This table lists 10 sheets that contain tellurium with their layer spacing and work function. All values were calculated with LDA in CP2K.

```
crystal                              form  layer spacing (Å)  work function (eV)
LaTe3                            2 layers             13.039                5.36
In2GeTe4                         2 layers             13.293                5.28
MnFeTe2                          2 layers              6.476                4.45
SiTe2                            3 layers              6.634                5.04
Ni2SbTe2                         2 layers              7.768                4.78
Tl2GePbTe2                       2 layers             12.147                5.05
TiTe2       parallel, Te over a deeper Te              6.497                5.12
CrTe2                            3 layers              6.032                5.31
VTe2               turned 180°, Te over V              6.744                5.29
In3Te4                           2 layers             13.288                5.14
```

No clear connection between work function and layer spacing can be seen in these data. At the top end of the work function range stands LaTe3 with 5.36 eV. The bottom end is MnFeTe2 with 4.45 eV.